### Point defects in crystals that contain selenium: change in volume per atom, distance to the site's neighbours and maximum gap near the Fermi level

In this section I turn to 20 point defects in crystals that contain selenium. Their change in volume per atom, distance to the site's neighbours and maximum gap near the Fermi level, as listed below, come from calculations with PBE that I carried out in the unnamed plane-wave code.

```
crystal	crystal structure	defect	change in volume (%)	mean distance to neighbours (Å)	max. gap near the Fermi level (eV)
ZnAlInSe4	I-4	As-doped, cell of 35 atoms	-0.204	2.520	1.0
AlAgSe2	I2_12_12_1	Hg-doped, −1.5% biaxial strain in the (100) plane, cell of 32 atoms	1.411	2.819	0.8
Cd2TeSe	R3m	As-doped, cell of 28 atoms	-0.405	2.614	0.3
GaAgSe2	I-42d	S-doped, cell of 40 atoms	-0.772	2.450	0.3
Cd5Se4S	Imm2	12.5% Br	3.235	2.945	0.4
MnSe	rock salt	Al-doped, cell of 28 atoms	-0.335	2.647	0.2
PtSnSe2S2	Imm2	6.25% Cl	0.115	2.666	0.3
Zn2Cd2SeS3	P3m1	N-doped, cell of 32 atoms	-3.310	2.054	0.8
ZnCd2HgSe4	Cm	Al-doped, cell of 32 atoms	-0.456	2.465	0.2
Zn3Cd3Se2S4	P3m1	P-doped, cell of 36 atoms	0.033	2.455	0.9
ZnCdSeS	P3m1	Cu-doped, cell of 36 atoms	-1.064	2.409	0.6
HfPtSe2S2	Imm2	Al-doped, cell of 24 atoms	-2.240	2.514	0.3
MgCdSe2	P3m1	I-doped, cell of 36 atoms	2.823	3.030	1.3
EuY2Se4	I-42d	Cd-doped, cell of 28 atoms	0.643	3.114	0.6
Pb5Se3S2	C2/m	11.1% Cl	0.503	3.213	0.4
Mg4ZnHgSe2S4	Cm	Bi-doped, cell of 24 atoms	4.248	2.778	0.4
Zn2TeSe	P-4m2	Cl-doped, cell of 32 atoms	0.417	2.691	0.8
MgSeO4	Cmcm	V-doped, cell of 36 atoms	0.490	1.721	3.1
Zn2SeS	P3m1	11.1% I, +1% biaxial strain in the (0001) plane	1.187	2.799	1.4
Zn3CdSeS3	Cm	Sb-doped, +1.6% biaxial strain in the (001) plane, cell of 32 atoms	1.189	2.618	0.6
```

On the whole, crystals with a larger distance to the site's neighbours also have a larger change in volume per atom, although the rule is not without exceptions. Consider As-doped Cd2TeSe and V-doped MgSeO4. The distance to the site's neighbours is 2.614 Å for As-doped Cd2TeSe and 1.721 Å for V-doped MgSeO4, so As-doped Cd2TeSe has the larger distance to the site's neighbours. Its change in volume per atom, however, is smaller: -0.405 %, as against 0.490 %. Pb5Se3S2 with 11.1% Cl and Bi-doped Mg4ZnHgSe2S4 also run against the tendency: the distance to the site's neighbours is 3.213 Å for Pb5Se3S2 with 11.1% Cl and 2.778 Å for Bi-doped Mg4ZnHgSe2S4, yet the change in volume per atom is 0.503 % for Pb5Se3S2 with 11.1% Cl and 4.248 % for Bi-doped Mg4ZnHgSe2S4, so the change in volume per atom of Pb5Se3S2 with 11.1% Cl is smaller. The mean change in volume per atom is 2.520 % for the 3 crystals that contain magnesium and -0.003 % for all the others.